For 18 crystals that contain gallium, we calculated the mean nearest-neighbour distance and density with PET-OMat-S, using UPET 0.3.1. The results are collected in the table. The column with the mean atomic mass was not calculated in the simulations but taken from the formula of each crystal.

| crystal | structure | mean atomic mass (u) | mean nearest-neighbour distance (Å) | density (g/cm³) |
|---|---|---|---|---|
| ZnGa2SiN4 | I-42m | 36 | 1.853 | 5.4 |
| YGa3N4 | C2/m | 44 | 2.099 | 6.4 |
| Ga3SbN2 | P3m1 | 60 | 2.112 | 5.9 |
| Ga3Co | P4_2/mnm | 67 | 2.378 | 7.0 |
| Al2GaIn2P5 | R3m | 51 | 2.415 | 3.7 |
| Ga2In2AsP3 | Amm2 | 67 | 2.464 | 4.6 |
| Mn3Ga | P6_3/mmc | 59 | 2.481 | 8.0 |
| GaCuSi | P4/nmm | 54 | 2.489 | 5.5 |
| GaGeBiS4 | I-4m2 | 69 | 2.591 | 5.1 |
| LaScCrGa6 | F-43m | 73 | 2.616 | 6.4 |
| Ga3Sb2As | P-4m2 | 88 | 2.617 | 5.2 |
| Ga2Ag | P4/mmm | 82 | 2.618 | 7.3 |
| Nb6AlGa | Pm-3 | 82 | 2.656 | 7.7 |
| Li4GaAu2As | R3m | 71 | 2.665 | 7.6 |
| LaGaGe | P-6m2 | 94 | 2.782 | 6.6 |
| GaPt7 | Fm-3m | 179 | 2.798 | 19.2 |
| Ta6GaSn | P-6m2 | 159 | 2.873 | 14.4 |
| GaInTe2 | I222 | 110 | 2.912 | 5.8 |

The mean atomic mass and the mean nearest-neighbour distance tend to move together in this table, although not every pair of crystals follows the pattern. One exception is Ga3Co, whose mean atomic mass of 67 u is higher than the 54 u of GaCuSi, whilst its mean nearest-neighbour distance, 2.378 Å, is smaller than 2.489 Å. A further exception appears when Ga3Sb2As is compared with Li4GaAu2As. The mean atomic mass of Ga3Sb2As is higher, at 88 u versus 71 u, while the mean nearest-neighbour distance of Ga3Sb2As is smaller, at 2.617 Å versus 2.665 Å. The largest mean nearest-neighbour distance in the table belongs to GaInTe2 and the smallest mean nearest-neighbour distance to ZnGa2SiN4.